### Table: longitudinal speed of sound, elastic constant C13 and Poisson's ratio of crystals of four elements

The table lists longitudinal speed of sound, elastic constant C13 and Poisson's ratio for 10 crystals of four elements, calculated with MACE-MPA-0+D3(BJ) in MACE.

| crystal | longitudinal speed of sound (km/s) | C13 (GPa) | Poisson's ratio |
|---|---|---|---|
| Li4GaIn3Se8 (R3m) | 3.524 | 21.05 | 0.337 |
| Li4Ga3InSe8 (R3m) | 3.588 | 21.55 | 0.334 |
| ZnCd2Te2S (P3m1) | 3.183 | 27.51 | 0.386 |
| MgCu2GeTe4 (I-4) | 3.447 | 43.37 | 0.378 |
| Al2CuAgSe4 (I-4) | 4.255 | 57.27 | 0.370 |
| MgZnCdO3 (P3m1) | 5.395 | 80.09 | 0.379 |
| ScZn3InO6 (R3m) | 6.084 | 86.70 | 0.354 |
| Y2Al2InN5 (R3m) | 7.075 | 99.60 | 0.316 |
| Zn2Ga2CdO6 (R3m) | 5.628 | 102.87 | 0.395 |
| HfCd2GeO6 (R3) | 5.870 | 108.56 | 0.290 |

As a rule, though not without exceptions, a crystal with a higher longitudinal speed of sound also has a higher elastic constant C13. Not every pair follows this. For Li4GaIn3Se8 the longitudinal speed of sound is 3.524 km/s, for ZnCd2Te2S it is 3.183 km/s, yet the elastic constant C13 of Li4GaIn3Se8, at 21.05 GPa, is lower than the 27.51 GPa of ZnCd2Te2S. Likewise, Li4Ga3InSe8 has a higher longitudinal speed of sound than MgCu2GeTe4 (3.588 km/s against 3.447 km/s) while its elastic constant C13 (21.55 GPa) is lower than that of MgCu2GeTe4 (43.37 GPa). The elastic constant C13 spans 21.05 GPa (Li4GaIn3Se8) to 108.56 GPa (HfCd2GeO6).